The table lists the mean nearest-neighbour distance and band gap of 7 crystals of space group Cmcm, calculated with rev-vdW-DF2 in Quantum ESPRESSO.

```
crystal    mean nearest-neighbour distance (Å)  band gap (eV)
GeH4                                      1.08           0.00
CoSbH3                                    1.48           0.00
CuBiSeCl2                                 2.63           0.72
AgCl                                      2.73           0.41
TaPtTe5                                   2.74           0.00
TlCl                                      3.01           2.30
InI                                       3.25           1.27
```

The mean nearest-neighbour distance and the band gap tend to rise together. Where the mean nearest-neighbour distance is larger, the band gap is mostly larger. One exception is TaPtTe5 against CuBiSeCl2: TaPtTe5 has the larger mean nearest-neighbour distance (2.74 Å against 2.63 Å), yet its band gap is smaller (0.00 eV against 0.72 eV). Mean band gap: 1.14 eV for the 3 crystals that contain chlorine, 0.32 eV for the rest.